Table: mean nearest-neighbour distance and surface energy of films with (110) faces

The 7 films with (110) faces in the following table were each treated with PET-OMAD-S in UPET, and the table shows the calculated mean nearest-neighbour distance and surface energy.

```
crystal       crystal structure    film  mean nearest-neighbour distance (Å)  surface energy (J/m²)
BN(110)             zinc blende  11.5 Å                                1.526                    3.0
MgO(110)            zinc blende   8.0 Å                                1.931                    1.4
Zr2HfN3(110)             I4/mmm   4.6 Å                                2.185                    1.5
TiOs(110)             CsCl type   8.7 Å                                2.592                    2.9
InAs(110)           zinc blende   4.4 Å                                2.597                    0.5
Au(110)                     fcc  22.9 Å                                2.841                    1.2
Ca(110)                     fcc  17.4 Å                                3.798                    0.5
```

There is a general tendency for the mean nearest-neighbour distance to fall as the surface energy rises: a higher surface energy mostly goes with a smaller mean nearest-neighbour distance. Compare TiOs(110) with MgO(110): TiOs(110) has the higher surface energy (2.9 J/m² against 1.4 J/m²) but the larger mean nearest-neighbour distance (2.592 Å against 1.931 Å).